# Data on density of states near the Fermi level and Fermi velocity for crystals of two elements

The table lists the density of states near the Fermi level and Fermi velocity of 12 crystals of two elements, calculated with TPSS in VASP. Prior relaxation of the structures used PBE. The column of mean atomic mass is derived from the formula alone.

| crystal | mean atomic mass (u) | DOS within 0.2 eV of the Fermi level (states/eV per atom) | mean Fermi velocity (×10⁵ m/s) |
|---|---|---|---|
| Ni2Pt (I4/mmm) | 104.16 | 1.40 | 3.0 |
| Mn3Al (Fm-3m) | 47.95 | 0.83 | 1.9 |
| NbC (WC type) | 52.46 | 0.84 | 3.6 |
| NbAs (WC type) | 83.91 | 0.20 | 3.4 |
| WN (rock salt) | 98.92 | 0.66 | 8.0 |
| Ir2Ru (CdI2 type) | 161.84 | 0.91 | 6.4 |
| BiTe (rock salt) | 168.29 | 0.83 | 11.4 |
| Al2Mo (I4/mmm) | 49.97 | 0.92 | 3.1 |
| NbMn (R-3m) | 73.92 | 0.97 | 4.5 |
| NbW (CsCl type) | 138.37 | 0.62 | 7.8 |
| SnPb (I-4m2) | 162.95 | 0.58 | 11.7 |
| FeNi (CsCl type) | 57.27 | 1.44 | 2.7 |

A higher mean atomic mass mostly goes with a higher Fermi velocity. Compared with NbC, Ni2Pt has a higher mean atomic mass, 104.16 u against 52.46 u, and nevertheless a lower Fermi velocity, 3.0 ×10⁵ m/s against 3.6 ×10⁵ m/s. With 11.7 ×10⁵ m/s, SnPb shows the highest Fermi velocity. Mn3Al shows the lowest, with 1.9 ×10⁵ m/s.